# Hafnium vacancies, calculated maximum atomic spin moment and gap between filled and empty levels

Listed are 10 hafnium vacancies with their maximum atomic spin moment and gap between filled and empty levels, all computed at the r2SCAN level in the unnamed code.

```
crystal,crystal structure,defect,max. spin moment of an atom (μB),gap between filled and empty levels (eV)
HfTiO4,Pmc2_1,"Hf vacancy, cell of 23 atoms",0.76,1.4
Zr2HfTiO8,I-4,"Hf vacancy, cell of 47 atoms",0.74,1.0
ZrHf3O8,I-42m,"Hf vacancy (site 1 of 2), cell of 23 atoms",0.74,0.7
ScHfTaO6,P4_2nm,"Hf vacancy, cell of 35 atoms",1.06,0.7
Zr2HfSiO8,Cmmm,"Hf vacancy, cell of 47 atoms",0.57,0.3
Zr3Hf3N8,Imm2,"Hf vacancy (6-fold site), cell of 27 atoms",0.46,0.0
SrHfO3,Pnma,"Hf vacancy, cell of 39 atoms",0.68,0.0
BaSrHf2O6,Cmmm,"Hf vacancy, cell of 29 atoms",0.66,0.0
HfZn2SnO6,R3,"Hf vacancy, cell of 39 atoms",0.57,0.0
Hf2SiSnO8,I-4m2,"Hf vacancy (4-fold site), cell of 23 atoms",0.50,0.0
```

The largest maximum atomic spin moment belongs to the Hf vacancy in ScHfTaO6 (1.06 μB), the smallest maximum atomic spin moment to the Hf vacancy in Zr3Hf3N8 (0.46 μB). As a rule, the maximum atomic spin moment is larger where the gap between filled and empty levels is larger. The Hf vacancy in Zr2HfSiO8 and the Hf vacancy in SrHfO3 run against the tendency. The Hf vacancy in Zr2HfSiO8 has the larger gap between filled and empty levels, 0.3 eV against 0.0 eV, yet the smaller maximum atomic spin moment, 0.57 μB against 0.68 μB.